For 13 crystals of the Cu3Au type, the minimum optical phonon frequency and volume per atom were calculated with PBEsol using VASP 6.6.1. The results are collected in the following table.

```
crystal  min. optical phonon at Γ (cm⁻¹)  volume per atom (Å³)
BaIn3                                 45                29.609
La3Zn                                -53                28.516
Mg3Cd                                118                21.342
Zr3Ag                                107                20.497
NaGe3                                -64                18.897
ZnAu3                                 70                16.256
ZrPt3                                117                15.961
CrPt3                                124                14.375
Li3Pd                                216                14.180
CrRh3                                169                13.064
ZrNi3                                158                12.634
ZrCo3                                130                12.501
VMn3                                 153                11.007
```

There is a general tendency for the minimum optical phonon frequency to be lower in crystals whose volume per atom is larger. Mg3Cd and ZnAu3 run against this tendency. Mg3Cd has the larger volume per atom of the two (21.342 Å³ against 16.256 Å³), yet its minimum optical phonon frequency is higher (118 cm⁻¹ against 70 cm⁻¹). The same departure is seen for Li3Pd relative to ZrCo3. Although Li3Pd has the larger volume per atom (14.180 Å³ against 12.501 Å³ for ZrCo3), its minimum optical phonon frequency, 216 cm⁻¹, is higher than that of ZrCo3, which is 130 cm⁻¹. Any negative frequency in the phonon table corresponds to an imaginary frequency and signals that the structure, as currently arranged, is not stable.